## The densities of states near the Fermi level of crystals of space group C222 that contain tin

For 8 crystals of space group C222 that contain tin, the densities of states near the Fermi level were calculated with PBEsol using VASP, and the results are collected in the table below. Prior to these calculations, the crystal structures were relaxed with PBE. The mean atomic mass requires no calculation. It is obtained from the formula of each crystal.

```
crystal  mean atomic mass (u)  DOS within 0.2 eV of the Fermi level (states/eV per atom)
CoAuSn8                   121                                                       0.41
AuPtSn8                   134                                                       0.42
AuPdSn8                   125                                                       0.42
NiAuSn8                   121                                                       0.42
ZnCoSn8                   107                                                       0.48
ZnPtSn8                   121                                                       0.48
ZnNiSn8                   107                                                       0.50
ZnFeSn8                   107                                                       0.53
```

The highest density of states near the Fermi level in the table belongs to ZnFeSn8, at 0.53 states/eV per atom, while the lowest is that of CoAuSn8, at 0.41 states/eV per atom. A tendency can be observed for the density of states near the Fermi level to be lower in crystals whose mean atomic mass is higher, though not without exceptions.

AuPtSn8 departs from this tendency: its mean atomic mass is higher than that of CoAuSn8 (134 u against 121 u), yet its density of states near the Fermi level is higher (0.42 states/eV per atom against 0.41 states/eV per atom). Averaged over the 4 crystals that contain zinc, the density of states near the Fermi level is 0.50 states/eV per atom. For the others, the mean is 0.42 states/eV per atom.